## Crystals of space group Ama2: lattice parameter b and mean nearest-neighbour distance

Each row is one of 15 crystals of space group Ama2. The lattice parameter b and mean nearest-neighbour distance come from calculations with r2SCAN. The program was GPAW.

<table>
<tr><th>crystal</th><th>b (Å)</th><th>mean nearest-neighbour distance (Å)</th></tr>
<tr><td>SiGe</td><td>11.109</td><td>2.3835</td></tr>
<tr><td>Cu2HgSnTe4</td><td>8.826</td><td>2.6435</td></tr>
<tr><td>CdCu2SnTe4</td><td>8.814</td><td>2.6439</td></tr>
<tr><td>SiO2</td><td>8.808</td><td>1.6211</td></tr>
<tr><td>Al2CuAgTe4</td><td>8.708</td><td>2.5990</td></tr>
<tr><td>CdCu2SiTe4</td><td>8.619</td><td>2.5938</td></tr>
<tr><td>ZnCu2GeTe4</td><td>8.513</td><td>2.5737</td></tr>
<tr><td>CdCu2SnTeSe3</td><td>8.429</td><td>2.4955</td></tr>
<tr><td>GaCuHg2S4</td><td>8.081</td><td>2.3658</td></tr>
<tr><td>In2CdS4</td><td>8.069</td><td>2.4646</td></tr>
<tr><td>Cu2ZnSnS4</td><td>7.723</td><td>2.3058</td></tr>
<tr><td>Ta2NbSb</td><td>7.455</td><td>2.7128</td></tr>
<tr><td>TaW</td><td>7.306</td><td>2.6541</td></tr>
<tr><td>TaW2Mo</td><td>7.211</td><td>2.6258</td></tr>
<tr><td>W3Mo</td><td>7.133</td><td>2.5981</td></tr>
</table>

Do not look for a pattern between lattice parameter b and mean nearest-neighbour distance here. The table shows none.